Using Quantum ESPRESSO with PBEsol, the gap between filled and empty levels and substitution energy were calculated for 6 point defects in crystals that contain platinum, and the table below gives the values.

| crystal | crystal structure | defect | gap between filled and empty levels (eV) | substitution energy (eV) |
|---|---|---|---|---|
| PtSe2 | – | Hf-doped, sheet, cell of 36 atoms | 1.06 | -2.20 |
| NaPt2Se3 | P6_3mc | As-doped, cell of 24 atoms | 0.00 | 0.99 |
| Ca6PtO8 | Fm-3m | S-doped, cell of 60 atoms | 1.84 | 3.97 |
| PtSnS | P2_13 | Te-doped, cell of 24 atoms | 0.51 | 0.97 |
| PtS | P4_2/mmc | N-doped, +1.5% biaxial strain in the (001) plane, cell of 32 atoms | 0.00 | 3.22 |
| PtP2 | Pa-3 | Co-doped, cell of 24 atoms | 0.00 | 0.94 |

Judging from these values, gap between filled and empty levels and substitution energy are not related in any evident manner.

Only neutral defects are treated. For their energies, atoms are exchanged with the pure elements.